**Density, longitudinal speed of sound, formation energy and elastic constant C12 for a set of crystals of space group R-3**

This table holds the density, longitudinal speed of sound, formation energy and elastic constant C12 that I calculated for 9 crystals of space group R-3. The calculations were done with PBEsol in the unnamed code.

| crystal | density (g/cm³) | longitudinal speed of sound (km/s) | formation energy (eV/atom) | C12 (GPa) |
|---|---|---|---|---|
| V6Mo | 7.18 | 6.23 | -0.04 | 172.2 |
| Ag6TeO6 | 7.90 | 3.40 | -0.37 | 50.1 |
| CoPtCl6 | 4.87 | 3.96 | -0.51 | 15.3 |
| AlGaSe3 | 5.33 | 4.58 | -0.61 | 62.8 |
| MgNiO3 | 4.67 | 8.00 | -1.57 | 136.5 |
| TaNbAg2O6 | 8.14 | 5.92 | -1.95 | 129.2 |
| MnNiF6 | 4.10 | 4.65 | -2.09 | -12.4 |
| La2MnNiO6 | 7.19 | 6.10 | -2.54 | 161.3 |
| ScInO3 | 5.69 | 6.93 | -2.60 | 156.6 |

Crystals with a higher elastic constant C12 mostly have a higher longitudinal speed of sound as well. V6Mo and MgNiO3 are an exception. V6Mo has the higher elastic constant C12 (172.2 GPa against 136.5 GPa). Yet its longitudinal speed of sound is lower, at 6.23 km/s against 8.00 km/s.